Progress table: density, formation energy and volume per atom of crystals that contain niobium

I have now computed density, formation energy and volume per atom for 11 crystals that contain niobium with PBE, running CP2K, and the results are collected in the following table. Unlike the other columns, the mean atomic mass needs no calculation beyond the formula.

```
crystal,structure,density (g/cm³),formation energy (eV/atom),mean atomic mass (u),volume per atom (Å³)
Ti2Nb3C2N3,Amm2,6.7,-0.8482,44.05,10.84
TaNb5N6,C2/m,9.3,-1.0753,60.79,10.90
Zr2HfNbO8,Pmm2,7.2,-3.1630,48.49,11.21
TaNbC2,P4/mmm,11.0,-0.6656,74.47,11.23
Hf2NbWO8,Immm,8.7,-2.7686,63.48,12.13
NaNbO3,R-3,4.0,-2.4960,32.78,13.48
Nb2Mo2Si5Ge3,Amm2,6.8,-0.3074,61.34,14.96
ZrHfNbNiSi4,P1,7.0,-0.5630,66.71,15.84
TaNb3P4,Pmm2,7.5,-1.0373,72.95,16.06
TaNb3As2P2,Cm,8.3,-0.8282,83.93,16.86
Ta2Nb,P-3m1,13.8,-0.0030,151.60,18.23
```

Among these results, Ti2Nb3C2N3 has the smallest volume per atom (10.84 Å³) and Ta2Nb the largest volume per atom (18.23 Å³). On the whole, a larger volume per atom is mostly found in the crystals whose mean atomic mass is higher.

I note an exception in TaNb5N6 compared with NaNbO3: its mean atomic mass is higher (60.79 u versus 32.78 u), while its volume per atom is smaller (10.90 Å³ versus 13.48 Å³). TaNb5N6 and Nb2Mo2Si5Ge3 have nearly the same mean atomic mass (60.79 u and 61.34 u), yet their volume per atom differs clearly, at 10.90 Å³ against 14.96 Å³. Whether all of these crystals can actually be made is not shown by calculations like these, and some of them exist only on paper.